### Formation energy, Fermi velocity and density of crystals that contain yttrium

The table lists the formation energy, Fermi velocity and density of 6 crystals that contain yttrium, calculated with LDA in Quantum ESPRESSO 7.5. With LDA, volumes usually come out slightly too small, and densities correspondingly slightly too high.

```
crystal  structure  formation energy (eV/atom)  mean Fermi velocity (×10⁵ m/s)  density (g/cm³)
YSi           Cmcm                       -0.94                           4.289             4.72
YGe           Cmcm                       -1.00                           4.748             6.27
YInPd2     Heusler                       -0.86                           6.685             9.54
YInCu2     Heusler                       -0.37                           6.894             8.19
YInAu2     Heusler                       -0.77                           8.444            12.57
YSe      rock salt                       -1.91                           8.907             6.21
```

- Formation energy and density are positively correlated in this set: crystals whose formation energy is higher mostly have a higher density.
- One exception concerns YSi and YGe. The formation energy is higher for YSi (-0.94 eV/atom) than for YGe (-1.00 eV/atom), whereas the density is lower for YSi (4.72 g/cm³) than for YGe (6.27 g/cm³).
- The mean density is 10.10 g/cm³ for the 3 crystals that contain indium and 5.73 g/cm³ for all other crystals in the table.
- No crystal in the table exceeds the density of YInAu2 (12.57 g/cm³), and none falls below that of YSi (4.72 g/cm³).